I calculated the maximum atomic spin moment and maximum gap near the Fermi level of 12 point defects in crystals that contain indium with r2SCAN. The program used was the unnamed code. The results are collected in the table. These calculations start from structures that had already been relaxed with PBE.

\begin{tabular}{lrrrr}
\hline
crystal & crystal structure & defect & max. spin moment of an atom (μB) & max. gap near the Fermi level (eV) \\
\hline
In2PO5 & P-1 & N-doped, cell of 32 atoms & 0.068 & 0.94 \\
AlInO3 & R3m & Al vacancy, cell of 34 atoms & 0.583 & 2.04 \\
ScIn2N3 & Cmc2\_1 & Sc vacancy, cell of 23 atoms & 0.629 & 0.26 \\
YGaIn2O6 & R3 & In vacancy (site 1 of 2), cell of 39 atoms & 0.559 & 1.83 \\
Al3Ga2InN6 & P1 & Ga vacancy (site 2 of 2), cell of 35 atoms & 0.518 & 1.46 \\
Y2Sc3InN6 & Pm & N vacancy (site 6 of 6), cell of 35 atoms & 0.069 & 0.98 \\
GaInCdSe4 & I-4 & Pb-doped, cell of 35 atoms & 0.137 & 0.56 \\
Al2InN3 & Cmc2\_1 & C-doped, cell of 36 atoms & 0.360 & 1.47 \\
InBiSe3 & – & Ca-doped, sheet, cell of 35 atoms & 0.057 & 1.51 \\
Zn2Al3InO8 & Cm & Al vacancy (site 2 of 3), cell of 27 atoms & 0.481 & 2.57 \\
GaInAsP & Cm & P interstitial, cell of 37 atoms & 0.171 & 0.42 \\
InAlN2 & Cm & Si-doped, cell of 36 atoms & 0.201 & 0.36 \\
\hline
\end{tabular}

The Sc vacancy in ScIn2N3 has a maximum atomic spin moment of 0.629 μB. This is the largest maximum atomic spin moment in the table. Ca-doped InBiSe3 has the smallest maximum atomic spin moment, at 0.057 μB. Knowing the maximum gap near the Fermi level of a crystal in this table does not help much to guess its maximum atomic spin moment.